# Calculated band gap and volume per atom of crystals of space group R-3

Below are calculated band gap and volume per atom for 10 crystals of space group R-3. The values come from PBE calculations run in VASP.

```
crystal,band gap (eV),volume per atom (Å³)
InB3,0.00,13.80
Zn6O,0.00,14.49
B3Br,0.97,16.20
Si6C,0.57,16.94
SnF3,2.91,18.55
Si4Ge3,0.71,21.70
CdPdTe6,0.00,30.06
Cs2NbSi6,0.00,31.83
Hf2SnTe6,0.00,33.93
Te,0.60,36.99
```

There is no clear relation between band gap and volume per atom in this table.

Band gaps calculated with PBE are usually smaller than measured ones.